Calculated band gaps of crystals that contain oxygen

For 13 crystals that contain oxygen, the band gaps were calculated with PBE using GPAW with local orbitals. The results are collected in the following table. The crystal structures used in these calculations had previously been relaxed with r2SCAN. The mean atomic mass listed in the table is not a result of the calculations but follows directly from the chemical formula.

```
crystal           structure  band gap (eV)  mean atomic mass (u)
Si2CO6                 C222          6.250                 18.24
Mg3CdO4               Pm-3m          1.086                 31.17
Si2Sn2SO7                Cm          0.848                 36.47
HfTiO4                 Pmmm          1.814                 48.39
Si3GeO8                  P3          5.098                 23.74
HfCdO3     cubic perovskite          0.000                 67.78
Si2SnO6                C222          3.379                 30.10
ZrTiO4                 Pmmm          1.833                 33.85
HfTiPb2O6             Fm-3m          2.306                 73.68
KNbO3                   R3m          2.185                 36.00
BAsO4                   I-4          4.858                 24.95
MgCdO2               P4/mmm          0.366                 42.18
Zr2Si2SO7                Cm          2.655                 31.89
```

Across the table, the mean atomic mass tends to decrease as the band gap increases, though not in every case. Not every pair follows the trend, however. HfTiPb2O6 has a larger band gap than Mg3CdO4, with 2.306 eV compared with 1.086 eV, but its mean atomic mass of 73.68 u is higher than the 31.17 u of Mg3CdO4.

The band gap ranges from 0.000 eV for HfCdO3 to 6.250 eV for Si2CO6. For the 3 crystals that contain cadmium, the band gap averages 0.484 eV. The corresponding figure for the other crystals is 3.123 eV.